### Minimum direct gaps in crystals that contain rubidium

I ran LDA calculations in Quantum ESPRESSO 7.5 for 13 crystals that contain rubidium, and the table collects the resulting minimum direct gaps. All structures were first relaxed with PBE, and the calculations start from those. No calculation lies behind the mean atomic mass. The formula fixes it.

| crystal | mean atomic mass (u) | minimum direct gap (eV) |
|---|---|---|
| RbAlSiO4 (P6_3) | 29 | 4.3 |
| Rb3NbO8 (I-42m) | 40 | 2.9 |
| RbBrO3 (R3m) | 43 | 3.9 |
| Rb6AlGaO6 (Cm) | 50 | 2.2 |
| RbIO3 (R3m) | 52 | 2.7 |
| Rb6AlInO6 (Cm) | 54 | 1.7 |
| Rb2TaNbO6 (P4/mmm) | 54 | 1.8 |
| Rb2PdCl6 (Fm-3m) | 54 | 1.2 |
| Rb6AlTlO6 (Cm) | 60 | 1.2 |
| Rb2PdC2 (P-3m1) | 60 | 1.5 |
| Rb5ICl4 (P4/mmm) | 70 | 3.5 |
| CsRbSnBr2Cl4 (I-4m2) | 71 | 1.8 |
| Rb2PtC2 (P-3m1) | 78 | 1.0 |

RbAlSiO4 has the largest minimum direct gap here (4.3 eV), while Rb2PtC2 sits at the other end with 1.0 eV. Crystals with a larger minimum direct gap mostly turn out to have a lower mean atomic mass. Rb5ICl4 and Rb6AlInO6 break the pattern. With 3.5 eV, Rb5ICl4 has the larger minimum direct gap (against 1.7 eV for Rb6AlInO6), while its mean atomic mass of 70 u is higher than the 54 u of Rb6AlInO6.